Using PW91 as implemented in VASP, we computed the Fermi velocity, density of states near the Fermi level and mean nearest-neighbour distance of 10 crystals with the rock-salt structure. The table below summarizes these values.

```
crystal	mean Fermi velocity (×10⁵ m/s)	DOS within 0.2 eV of the Fermi level (states/eV per atom)	mean nearest-neighbour distance (Å)
SiC	5.108	0.2	2.030
InBi	10.597	0.7	3.166
InAs	8.017	0.6	2.876
SnSb	12.624	0.5	3.098
NbP	6.502	0.8	2.548
ZrN	10.071	0.3	2.299
InP	7.051	0.6	2.771
InSb	9.571	0.7	3.075
WP	4.952	1.1	2.487
GaAs	9.274	0.6	2.700
```

There is a broad tendency for the Fermi velocity to be higher in crystals whose mean nearest-neighbour distance is larger. The trend does not hold for InP and ZrN. Although the mean nearest-neighbour distance of InP, 2.771 Å, is larger than that of ZrN, 2.299 Å, its Fermi velocity is lower, at 7.051 ×10⁵ m/s against 10.071 ×10⁵ m/s.

Of all the entries, InBi reaches the largest mean nearest-neighbour distance, 3.166 Å, whereas SiC shows the smallest, 2.030 Å. The mean nearest-neighbour distance grows steadily along InP 2.771 Å, InAs 2.876 Å, InSb 3.075 Å, InBi 3.166 Å, in which only one element changes, each time to the next member down its group.